Calculated mean nearest-neighbour distance and density of crystals of space group P4/mmm that contain iridium

The table below gives mean nearest-neighbour distance and density for 15 crystals of space group P4/mmm that contain iridium, calculated with PBE using Quantum ESPRESSO. The mean atomic mass in the table is not a result of the calculations. It follows directly from the formula.

```
crystal     mean nearest-neighbour distance (Å)  mean atomic mass (u)  density (g/cm³)
IrMoO6                                   1.8931                 48.02            5.833
Al4PdIr                                  2.5684                 67.76            6.418
Al2CoIr                                  2.5217                 76.28            9.973
CoIrSi2                                  2.4609                 76.83           10.570
Al2CuIr                                  2.5929                 77.43            9.509
Al2Ir                                    2.5648                 82.06            7.897
Al2CuIrRu2                               2.5868                 85.31           10.553
Al2RhIr                                  2.6013                 87.27           10.637
IrRuSi2                                  2.5668                 87.36           11.073
Co2AgIr                                  2.6580                104.49           12.688
FeNiIr2                                  2.6202                124.74           15.880
NiIr                                     2.6019                125.46           16.335
NbIr                                     2.8118                142.56           14.761
RhIr                                     2.7193                147.56           17.179
Pt3Ir                                    2.7536                194.37           21.050
```

The highest density here is that of Pt3Ir, 21.050 g/cm³, and the lowest is that of IrMoO6, 5.833 g/cm³. As a rule, the mean atomic mass is higher where the density is higher. This is a tendency, not a strict law. Al2CoIr and Al2Ir go against this tendency. Al2CoIr has the higher density of the two (9.973 g/cm³ against 7.897 g/cm³), yet its mean atomic mass (76.28 u) is lower than that of Al2Ir (82.06 u). Although its atoms are heavier, Al2Ir is the less dense of the two. This is because the volume per atom of Al2Ir is 17.3 Å³, compared with 12.7 Å³ for Al2CoIr. Of the crystals in the table, 6 contain aluminium. Their density averages 9.165 g/cm³, while the other crystals average 13.930 g/cm³.